# Computed band gaps of crystals that contain bismuth

We calculated band gaps for 7 crystals that contain bismuth. The method was mBJ and the program was VASP. The results are collected in the table below. A different method, PBE, was used to relax the structures first. The mean atomic mass is not a calculated result. It follows directly from the formula of each crystal. Not every crystal in this list is known to be makeable. Calculations like these do not settle that question, and some of the crystals exist only on paper.

```
crystal             mean atomic mass (u)  band gap (eV)
Ag3BiSe3 (R3c)                       110            1.1
TaPb2BiO6 (Amm2)                      90            2.7
Si4BiSb3O14 (R-3m)                    41            2.8
ScAl2BiO6 (R3)                        40            3.9
AgBiSe2 (R-3m)                       119            0.7
TaBi3O7 (P-1)                         84            3.5
BiFeO3 (R3c)                          63            2.4
```

The mean atomic mass and the band gap tend to move in opposite directions. A crystal with a higher mean atomic mass usually has a smaller band gap. TaPb2BiO6 and BiFeO3 go against this tendency. TaPb2BiO6 has the higher mean atomic mass of the two (90 u and 63 u), but its band gap of 2.7 eV is larger than that of BiFeO3, which is 2.4 eV. The largest band gap in this set belongs to ScAl2BiO6, and the smallest band gap belongs to AgBiSe2. Their values are 3.9 eV and 0.7 eV.